The table below lists the mean nearest-neighbour distance, surface energy and band gap of 9 films that contain oxygen, all calculated with PBEsol in VASP.

| crystal | crystal structure | film | mean nearest-neighbour distance (Å) | surface energy (J/m²) | band gap (eV) |
|---|---|---|---|---|---|
| LiAlO2(11-20) | R-3m | 4.2 Å | 1.85 | 2.4 | 2.507 |
| La2Si3N4O3(100) | P-42_1m | 3.9 Å | 1.80 | 1.6 | 2.665 |
| NbBO4(110) | I4_1/amd | 8.8 Å | 1.57 | 1.5 | 2.729 |
| NaLiTi2O4(010) | C2/m | 5.8 Å | 1.97 | 1.5 | 0.000 |
| HfSnO4(100) | Cmmm | 6.8 Å | 2.00 | 0.9 | 1.760 |
| HfTa2O6(11-20) | P-3m1 | 3.6 Å | 1.99 | 0.7 | 0.000 |
| CoO(001) | rock salt | 6.2 Å | 2.06 | 0.7 | 0.000 |
| InCu3O2(100) | P2 | 4.5 Å | 1.88 | 0.6 | 0.156 |
| BaWO4(110) | I4_1/amd | 8.5 Å | 1.93 | 0.4 | 4.277 |

Of all the entries, CoO(001) shows the largest mean nearest-neighbour distance (2.06 Å) and NbBO4(110) the smallest (1.57 Å). Crystals with a larger mean nearest-neighbour distance tend to have a smaller band gap, though the trend is not strict. The trend breaks for HfSnO4(100) relative to NaLiTi2O4(010), where a larger mean nearest-neighbour distance (2.00 Å rather than 1.97 Å) comes with a band gap that is larger, namely 1.760 eV rather than 0.000 eV.